### Volume per atom, band gap and formation energy across crystals with the cubic perovskite structure

For 10 crystals with the cubic perovskite structure I calculated the volume per atom, band gap and formation energy with TPSS, using VASP 6.6.1, and collected the results in the table below.

| crystal | volume per atom (Å³) | band gap (eV) | formation energy (eV/atom) |
|---|---|---|---|
| TlGeI3 | 39.7 | 0.46 | −0.4803 |
| NaGeI3 | 39.9 | 0.47 | −0.6700 |
| RbGeI3 | 41.4 | 0.61 | −0.9090 |
| CsSnI3 | 50.0 | 0.58 | −1.0633 |
| RbGeBr3 | 34.5 | 0.75 | −1.1694 |
| RbSnBr3 | 40.3 | 0.68 | −1.2921 |
| KHgF3 | 19.3 | 0.70 | −1.9250 |
| LuYO3 | 14.2 | 1.04 | −2.8973 |
| SrZrO3 | 14.4 | 3.43 | −3.3302 |
| SrHfO3 | 14.1 | 3.84 | −3.4307 |

As a rough rule, crystals with a larger band gap here tend to have a smaller volume per atom, though not in every case. Compare RbGeI3 with TlGeI3. Although RbGeI3 has the larger band gap, 0.61 eV against 0.46 eV, its volume per atom of 41.4 Å³ is larger than that of TlGeI3, 39.7 Å³.

The 3 crystals that contain oxygen have a mean volume per atom of 14.2 Å³, and the rest have a mean of 37.9 Å³. The volume per atom ranges from 14.1 Å³ for SrHfO3 up to 50.0 Å³ for CsSnI3.